## Densities of states near the Fermi level for a set of crystals of three elements

The values below are calculated, not measured. They give the densities of states near the Fermi level of 10 crystals of three elements, from PBEsol runs in FLEUR MaX-R8.1. The mean atomic mass needs no calculation. The formula fixes it.

| crystal | mean atomic mass (u) | DOS within 0.2 eV of the Fermi level (states/eV per atom) |
|---|---|---|
| LiZrPb2 (P4/nmm) | 128.14 | 0.54 |
| LuNbMo4 (F-43m) | 108.61 | 0.51 |
| CaSn2Sb2 (P-3m1) | 104.20 | 0.58 |
| Cu3BiP (Pmm2) | 86.12 | 0.37 |
| Hf2NbN3 (P-3m1) | 81.98 | 0.32 |
| Zr2HfN3 (P-3m1) | 67.16 | 0.30 |
| Zn3SnO (Pm-3m) | 66.17 | 0.42 |
| ZrNbN2 (P4/mmm) | 53.04 | 0.44 |
| LiAlGe (half-Heusler) | 35.52 | 0.03 |
| CrRuB8 (P2/m) | 23.95 | 0.28 |

Of all crystals here, CaSn2Sb2 has the highest density of states near the Fermi level. Its value is 0.58 states/eV per atom. The lowest density of states near the Fermi level belongs to LiAlGe, with 0.03 states/eV per atom. Crystals with a higher density of states near the Fermi level mostly have a higher mean atomic mass as well. There are exceptions. Hf2NbN3 and ZrNbN2 are a counterexample. With 0.44 states/eV per atom against 0.32 states/eV per atom, ZrNbN2 has the higher density of states near the Fermi level. But its mean atomic mass is lower: 53.04 u, against 81.98 u for Hf2NbN3.